Calculations with PBE in CP2K provide the elastic constant C13, band gap and mean nearest-neighbour distance of 16 crystals that contain fluorine, which are set out in the table below.

\begin{tabular}{lrrr}
\hline
crystal & C13 (GPa) & band gap (eV) & mean nearest-neighbour distance (Å) \\
\hline
KLuF4 (R-3m) & 26.8 & 6.53 & 2.29 \\
BaSrF4 (R-3m) & 39.8 & 6.40 & 2.59 \\
NaScF4 (R-3m) & 33.0 & 6.09 & 2.15 \\
BaPbF4 (R-3m) & 43.5 & 4.62 & 2.63 \\
CaPbF4 (R-3m) & 54.1 & 4.60 & 2.44 \\
SrPbF4 (R-3m) & 48.7 & 4.56 & 2.56 \\
NaInF4 (R-3m) & 31.9 & 3.86 & 2.22 \\
CsNaPb2F6 (R3) & 25.2 & 3.72 & 2.51 \\
CsInPb2F6 (R3) & 13.0 & 3.63 & 2.51 \\
ZnF2 (rutile) & 80.6 & 3.41 & 2.07 \\
Ca2NF (P-3m1) & 6.8 & 1.59 & 2.46 \\
LiCuBrF (R3m) & 20.7 & 0.61 & 2.18 \\
La2AsClF2 (P4mm) & 49.9 & 0.21 & 2.71 \\
NbTeF2 (P4/mmm) & 18.6 & 0.00 & 2.23 \\
NbSeF2 (P4/mmm) & 18.6 & 0.00 & 2.17 \\
PdF2 (rutile) & 93.2 & 0.00 & 2.14 \\
\hline
\end{tabular}

The elastic constant C13 offers little guidance as to the band gap here, since the two show no clear connection across the table. Within this set, PdF2 has the highest elastic constant C13, at 93.2 GPa, whereas Ca2NF has the lowest elastic constant C13, at 6.8 GPa. A steady decline in the elastic constant C13 is found along CaPbF4 54.1 GPa, SrPbF4 48.7 GPa, BaPbF4 43.5 GPa, where one element is exchanged for the next one down its group.